Crystals of space group Cmmm that contain oxygen: band gap and electronic permittivity

The table below lists band gap and electronic permittivity for 6 crystals of space group Cmmm that contain oxygen, all calculated with PBE in VASP 6.6.1. Band gaps calculated with PBE are usually smaller than measured ones.

| crystal | band gap (eV) | electronic relative permittivity |
|---|---|---|
| ZrTiO4 | 2.1 | 6.444 |
| Zr2HfTiO8 | 2.5 | 5.593 |
| Ba4SnPbO8 | 1.6 | 4.748 |
| ZrSnO4 | 2.0 | 4.738 |
| Mg3GeO4 | 1.8 | 4.650 |
| ScSbO4 | 1.4 | 4.574 |

Of all crystals in the table, Zr2HfTiO8 has the largest band gap (2.5 eV) and ScSbO4 the smallest band gap (1.4 eV). There is a general tendency for a higher electronic permittivity to come with a larger band gap.

ZrTiO4 and Zr2HfTiO8 don't fit this. The electronic permittivity of ZrTiO4 is higher (6.444 vs. 5.593), but its band gap of 2.1 eV is smaller than the 2.5 eV of Zr2HfTiO8. Among the crystals, 3 contain zirconium. Their mean band gap is 2.2 eV, against 1.6 eV for the remaining ones.